**Maximum gap near the Fermi level, maximum shift of a host atom and defect formation energy for a set of antimony vacancies**

The maximum gap near the Fermi level, maximum shift of a host atom and defect formation energy of 7 antimony vacancies are collected here. Each value is the result of a calculation with PBE+D3(BJ) in the unnamed code.

\begin{tabular}{lrrrrr}
\hline
crystal & crystal structure & defect & max. gap near the Fermi level (eV) & max. shift of a host atom (Å) & defect formation energy (eV) \\
\hline
BiSbN2F2 & C2/c & Sb vacancy, cell of 23 atoms & 1.0 & 0.846 & 7.77 \\
Sb2Te2S & R3m & Sb vacancy (3-fold site), cell of 34 atoms & 0.6 & 0.292 & 1.68 \\
BiSbS3 & P2\_1/m & Sb vacancy, cell of 29 atoms & 0.8 & 0.287 & 2.73 \\
Sb2Se3 & Pnma & Sb vacancy (6-fold site), cell of 39 atoms & 0.8 & 0.280 & 2.73 \\
BiSb5Te9 & Cm & Sb vacancy (site 5 of 5), cell of 29 atoms & 0.3 & 0.188 & 1.72 \\
Sb2Te3 & R-3m & Sb vacancy, cell of 34 atoms & 0.2 & 0.147 & 1.28 \\
BiSb3Te5Se & Cm & Sb vacancy (site 3 of 3), cell of 29 atoms & 0.4 & 0.125 & 1.76 \\
\hline
\end{tabular}

There is a broad trend in the table. A larger maximum gap near the Fermi level tends to go with a higher defect formation energy, though not in every case. The Sb vacancy in Sb2Te2S and the Sb vacancy in BiSb5Te9 go against this. Although the Sb vacancy in Sb2Te2S has the larger maximum gap near the Fermi level of the two (0.6 eV and 0.3 eV), its defect formation energy of 1.68 eV is lower than the 1.72 eV of the Sb vacancy in BiSb5Te9. The defects carry no charge. Atoms removed or added are exchanged with the pure elements.